Results for crystals of three elements: density of states near the Fermi level and Fermi velocity

Collected below are the density of states near the Fermi level and Fermi velocity of 6 crystals of three elements, obtained from RPBE calculations carried out with Elk. Relaxation of the crystal structures had been carried out with PBEsol before the present calculations. The mean atomic mass is not a calculated result. It follows directly from the chemical formula.

\begin{tabular}{lrrrr}
\hline
crystal & structure & DOS within 0.2 eV of the Fermi level (states/eV per atom) & mean Fermi velocity (×10⁵ m/s) & mean atomic mass (u) \\
\hline
Cu2AuSn & F-43m & 0.23 & 11.12 & 110.69 \\
TiTaGe2 & P4/mmm & 0.58 & 4.14 & 93.52 \\
LiInAg2 & Heusler & 0.27 & 12.68 & 84.38 \\
TiTaSi2 & P4/mmm & 0.58 & 4.21 & 71.25 \\
BaAlSi & P-6m2 & 0.55 & 4.25 & 64.13 \\
TiTaC2 & P4/mmm & 0.29 & 6.93 & 63.21 \\
\hline
\end{tabular}

The table shows a general tendency for the Fermi velocity to decrease with increasing density of states near the Fermi level, even if individual crystals depart from it. A comparison of LiInAg2 with Cu2AuSn runs the other way. With 0.27 states/eV per atom against 0.23 states/eV per atom, the density of states near the Fermi level of LiInAg2 is higher, while its Fermi velocity, 12.68 ×10⁵ m/s against 11.12 ×10⁵ m/s, is higher.